**Single layers that contain sulfur: energy above the bulk and mean nearest-neighbour distance**

Below are 10 single layers that contain sulfur with their energy above the bulk and mean nearest-neighbour distance. All values were calculated with SevenNet-l3i5+D3(BJ) using SevenNet.

```
crystal     energy above the bulk (J/m²)  mean nearest-neighbour distance (Å)
SrBiS2F                             0.68                                 2.56
MoTeS                               0.57                                 2.52
W2MoS6                              0.55                                 2.41
WS2                                 0.54                                 2.41
WMoS4                               0.53                                 2.41
MoSeS                               0.51                                 2.45
Sb2Te2S                             0.46                                 2.90
ScTaS6                              0.45                                 2.30
Bi2Sb2Te5S                          0.42                                 2.96
Ga4In2SeS5                          0.27                                 2.40
```

Of all entries, SrBiS2F has the highest energy above the bulk, at 0.68 J/m², and Ga4In2SeS5 the lowest, at 0.27 J/m². Sorting by mean nearest-neighbour distance gives no recognisable order in energy above the bulk. WS2 and Ga4In2SeS5 have nearly the same mean nearest-neighbour distance (2.41 Å and 2.40 Å) but clearly different energy above the bulk (0.54 J/m² and 0.27 J/m²).